# Crystals that contain phosphorus and their effective electron mass and band gap

Below are 13 crystals that contain phosphorus. Their effective electron mass and band gap were calculated with r2SCAN+D3(BJ). The program was VASP 6.6.1. The atomic positions and cells had already been relaxed with PBEsol. The column with the mean atomic mass needs no calculation. The formula determines it.

\begin{tabular}{lrrr}
\hline
crystal & electron mass (mₑ) & band gap (eV) & mean atomic mass (u) \\
\hline
Ga2In3P5 (R3m) & 0.11 & 1.028 & 63.9 \\
Mg4PNCl2 (I-4m2) & 0.27 & 2.247 & 26.6 \\
Ga5As4P (R3m) & 0.08 & 1.150 & 67.9 \\
Al2In3As4P (Cm) & 0.08 & 1.116 & 72.9 \\
AlInSbP (P3m1) & 0.11 & 0.447 & 73.6 \\
SiGeP2O (Cc) & 0.40 & 1.349 & 35.7 \\
Al5As3P2 (R3m) & 0.33 & 1.642 & 42.2 \\
Al4In6SbAs8P (P1) & 0.07 & 0.944 & 77.4 \\
Mg5ZnBiAsP2 (Amm2) & 0.37 & 0.339 & 53.3 \\
Al2In4As3P3 (Pmm2) & 0.10 & 1.188 & 69.2 \\
Al5As4P (R3m) & 0.32 & 1.735 & 46.6 \\
Al3AsP2 (P3m1) & 0.32 & 1.678 & 36.3 \\
Mg6SbAs2P (Fmm2) & 0.28 & 1.386 & 44.8 \\
\hline
\end{tabular}

SiGeP2O has the largest effective electron mass, with 0.40 mₑ. Al4In6SbAs8P has the smallest, with 0.07 mₑ. Compare the mean atomic mass with the effective electron mass. Where the mean atomic mass is higher, the effective electron mass tends to be smaller. Not every pair follows the trend. For Mg5ZnBiAsP2, the mean atomic mass is 53.3 u and the effective electron mass is 0.37 mₑ. For Mg4PNCl2, they are 26.6 u and 0.27 mₑ. So Mg5ZnBiAsP2 has the higher mean atomic mass but the larger effective electron mass. AlInSbP and Ga5As4P also depart from the tendency: AlInSbP has the higher mean atomic mass (73.6 u against 67.9 u), yet its effective electron mass is larger (0.11 mₑ against 0.08 mₑ). Split the table into two groups. The 5 crystals that contain indium have a mean effective electron mass of 0.09 mₑ. The rest have a mean of 0.30 mₑ.